### Crystals of space group P3m1: band gaps

Below are the band gaps for 8 crystals of space group P3m1, calculated with WC as implemented in GPAW. The geometries used here come from an earlier relaxation with PBE+D3(BJ). The mean atomic mass in the table is not a calculated result but follows directly from the formula.

| crystal | band gap (eV) | mean atomic mass (u) |
|---|---|---|
| HfAsI | 1.15 | 126.8 |
| W2TeSe3 | 0.70 | 122.0 |
| Mo2TeSe3 | 0.53 | 92.7 |
| AuBSe2 | 0.00 | 91.4 |
| TaMoSe2S2 | 0.00 | 83.2 |
| Nb3WSeS7 | 0.00 | 63.8 |
| Ti3MoSeS7 | 0.00 | 45.2 |
| ZrTiS4 | 0.22 | 44.6 |

There is a general tendency for the mean atomic mass to be higher where the band gap is larger, with some exceptions. This does not hold for ZrTiS4 and AuBSe2: the band gap of ZrTiS4 is larger (0.22 eV compared with 0.00 eV), but its mean atomic mass is lower, 44.6 u against 91.4 u. The 4 crystals that contain sulfur have a mean band gap of 0.06 eV, against 0.59 eV for the rest.